Calculations with HSE06@PBE in GPAW gave the maximum atomic spin moment and gap between filled and empty levels listed here for 15 point defects in crystals that contain oxygen. All calculations use crystal structures relaxed previously with PBE+D3(BJ).

```
crystal    crystal structure                                                                defect  max. spin moment of an atom (μB)  gap between filled and empty levels (eV)
Te6Br2O11               Cmcm                                      O interstitial, cell of 39 atoms                              0.81                                       2.5
NaBH8O7                  P-1                             H vacancy (site 2 of 8), cell of 33 atoms                              0.33                                       2.1
CdH2O2                 P-3m1                                                              16.7% Ag                              0.45                                       2.0
Sb2O5                   Cmcm                                             N-doped, cell of 42 atoms                              0.28                                       1.8
AlHO2                 Cmc2_1  H vacancy, +0.8% biaxial strain in the (010) plane, cell of 31 atoms                              0.37                                       1.7
HgO                   P3_221  N-doped, −0.75% biaxial strain in the (0001) plane, cell of 24 atoms                              0.28                                       1.6
Si3As2O9              P6_3/m                                          As vacancy, cell of 27 atoms                              0.54                                       1.6
SnP2O6                    R3                                                                25% Si                              0.15                                       1.5
SeO2                  Pmc2_1                                             P-doped, cell of 24 atoms                              0.25                                       1.5
Bi2SO5                  Aem2                                            Sn-doped, cell of 32 atoms                              0.29                                       1.4
Ge2CO2                 I-4m2                                          Ge vacancy, cell of 24 atoms                              0.42                                       1.4
AlClO                   Pmmn                                             P-doped, cell of 24 atoms                              0.25                                       1.2
SbOF                    Pnma                                            Se-doped, cell of 24 atoms                              0.27                                       1.0
AlInO3                   R3m                                                               8.33% N                              0.20                                       0.7
LaIO                  P4/nmm                                           I vacancy, cell of 23 atoms                              0.04                                       0.5
```

Crystals with a larger maximum atomic spin moment mostly have a larger gap between filled and empty levels as well. The Ge vacancy in Ge2CO2 and N-doped Sb2O5 go against this tendency. The maximum atomic spin moment of the Ge vacancy in Ge2CO2 is larger (0.42 μB against 0.28 μB), yet its gap between filled and empty levels is smaller: 1.4 eV against 1.8 eV. Of all entries, the O interstitial in Te6Br2O11 has the largest maximum atomic spin moment (0.81 μB) and the I vacancy in LaIO the smallest (0.04 μB).